### Crystals of three elements, calculated formation energy and mean nearest-neighbour distance

For 11 crystals of three elements, the formation energy and mean nearest-neighbour distance were calculated with r2SCAN using VASP. The results are given below. The mean atomic mass in the table is taken from the chemical formula, not from the calculations.

\begin{tabular}{lrrrr}
\hline
crystal & structure & formation energy (eV/atom) & mean atomic mass (u) & mean nearest-neighbour distance (Å) \\
\hline
Pb4Se3S & P-6m2 & -0.5548 & 137.2 & 2.965 \\
In3Sb2As & I-4m2 & -0.2731 & 110.5 & 2.757 \\
In4SbAs3 & Cm & -0.3410 & 100.7 & 2.669 \\
Ag3PTe4 & I-42m & 0.0021 & 108.1 & 2.612 \\
Ni2Pt2W & C2/m & -0.2121 & 138.3 & 2.595 \\
ZrTaSi4 & C2/m & -0.4399 & 64.1 & 2.530 \\
In8P7N & P3m1 & -0.2875 & 71.8 & 2.431 \\
Y2In3N5 & Immm & -0.7723 & 59.2 & 2.353 \\
Ni8Si7Ge & Pm & -0.4462 & 46.2 & 2.273 \\
W2Mo5N7 & P-6m2 & -0.3749 & 67.5 & 2.173 \\
IrW3O8 & Immm & -1.7449 & 72.6 & 1.982 \\
\hline
\end{tabular}

The mean atomic mass and the mean nearest-neighbour distance generally rise together across the table. The tendency does not hold for IrW3O8 and ZrTaSi4. Although IrW3O8 has the higher mean atomic mass, 72.6 u compared with 64.1 u, its mean nearest-neighbour distance of 1.982 Å is smaller than the 2.530 Å of ZrTaSi4. At 2.965 Å, the mean nearest-neighbour distance of Pb4Se3S is the largest in the set. That of IrW3O8, 1.982 Å, is the smallest.